The table holds 19 crystals that contain zinc. It lists their volume per atom, density and basal-plane lattice thermal conductivity at 300 K. UPET was used to compute these with PET-MAD-S 1.6. The mean atomic mass is not a calculated result. It follows from the formula.

```
crystal     structure  volume per atom (Å³)  density (g/cm³)  basal-plane lattice thermal conductivity at 300 K (W/(m K))  mean atomic mass (u)
ZnCd2S3          P3m1                23.349            4.580                                                         7.33                 64.40
Zn5Cd2S7          R3m                21.142            4.354                                                         9.87                 55.44
Zn4S3O         P6_3mc                17.336            4.474                                                        20.60                 46.71
MgZn3S4         I-42m                20.319            3.562                                                        21.00                 43.59
Zn2TeSe         P-4m2                25.562            5.478                                                        15.86                 84.33
MgZnO2          P-6m2                11.140            4.535                                                        23.76                 30.42
Zn8SO7           P3m1                12.602            5.494                                                        18.94                 41.69
ZnHgS2           P3m1                22.656            6.048                                                         1.82                 82.52
MgZn2O3         I-4m2                11.803            4.761                                                        41.33                 33.84
Cu2ZnSnS4       I-42m                19.869            4.591                                                         7.86                 54.93
ZnBeS2            R3m                16.976            3.387                                                        30.70                 34.63
ZnBeTeSe         P3m1                22.872            5.100                                                        21.68                 70.24
MgZnO2         P4/mmm                 9.522            5.305                                                        19.38                 30.42
MgZnS2          P-4m2                21.075            3.030                                                        24.43                 38.45
Cu2ZnSnSe4        I-4                23.182            5.614                                                         5.44                 78.38
MgZn4S5         I-4m2                20.159            3.675                                                        22.43                 44.61
CaZn2P2         P-3m1                19.043            4.060                                                         7.04                 46.56
KZnSb           P-6m2                31.256            4.006                                                         5.80                 75.41
Zn4Te3Se        P-4m2                27.022            5.556                                                        15.75                 90.41
```

The mean atomic mass mostly falls as the basal-plane lattice thermal conductivity at 300 K grows. A few crystals may break this pattern. Compare Zn2TeSe with CaZn2P2. The basal-plane lattice thermal conductivity at 300 K is higher for Zn2TeSe, at 15.86 W/(m K) against 7.04 W/(m K). The mean atomic mass of Zn2TeSe, 84.33 u, is nevertheless higher than that of CaZn2P2, 46.56 u. Another exception follows from ZnBeTeSe and Zn8SO7. For ZnBeTeSe, the basal-plane lattice thermal conductivity at 300 K is 21.68 W/(m K). For Zn8SO7, it is 18.94 W/(m K). So ZnBeTeSe has the higher basal-plane lattice thermal conductivity at 300 K. The mean atomic mass of ZnBeTeSe, however, is higher: 70.24 u against 41.69 u. Consider the 6 crystals that contain magnesium. On average their basal-plane lattice thermal conductivity at 300 K is 25.39 W/(m K). The other crystals average 12.98 W/(m K). MgZn2O3 has the highest basal-plane lattice thermal conductivity at 300 K in the table, at 41.33 W/(m K). ZnHgS2 has the lowest, at 1.82 W/(m K).